### The change in volume per atom, density of states near the Fermi level and distance to the site's neighbours of point defects in crystals that contain tin from calculation

We start with 11 point defects in crystals that contain tin. Their change in volume per atom, density of states near the Fermi level and distance to the site's neighbours were calculated with PBE+D3(BJ) in VASP, and the table shows the results.

```
crystal,crystal structure,defect,change in volume (%),DOS within 0.4 eV of the Fermi level (states/eV per atom),mean distance to neighbours (Å)
Ti2Sn2Te3S5,Pm,20% Cl,3.812,0.36,2.7666
ReSnS4,P-6m2,"Br-doped, cell of 24 atoms",1.955,0.47,2.7393
Sn2TeSeS2,P3m1,"25% Ga, +1% biaxial strain in the (0001) plane",1.881,0.26,2.9172
Sn2TeS3,P3m1,"Sb-doped, cell of 24 atoms",1.790,0.26,2.8523
Pt2SnSe6,P-3m1,"Br-doped, cell of 36 atoms",1.570,0.25,2.8991
TiSnSe2S2,P3m1,"Bi-doped, cell of 24 atoms",1.291,0.26,2.6956
NbSn2S6,P-3m1,"As-doped, cell of 36 atoms",0.080,0.22,2.6127
TiSnTe4,P3m1,"Nb-doped, cell of 24 atoms",-0.152,0.63,2.8220
TiNbSn2S8,P3m1,"In-doped, cell of 36 atoms",-0.529,0.37,2.5798
CdSn5O6,Pm,16.7% N,-1.481,0.17,2.2058
Sn4Te3S5,Cm,25% Al,-4.705,0.30,2.5288
```

If you sort the table by distance to the site's neighbours, you will find that a larger distance to the site's neighbours generally means a larger change in volume per atom. Br-doped Pt2SnSe6 and Ti2Sn2Te3S5 with 20% Cl are an example that does not fit. Although the distance to the site's neighbours of Br-doped Pt2SnSe6 is larger (2.8991 Å, versus 2.7666 Å for Ti2Sn2Te3S5 with 20% Cl), its change in volume per atom is smaller (1.570 %, versus 3.812 %). Taking the mean distance to the site's neighbours of the 3 crystals that contain selenium gives 2.8373 Å, and the same mean for all the others gives 2.6384 Å. The distance to the site's neighbours ranges from 2.2058 Å for CdSn5O6 with 16.7% N up to 2.9172 Å for Sn2TeSeS2 with 25% Ga.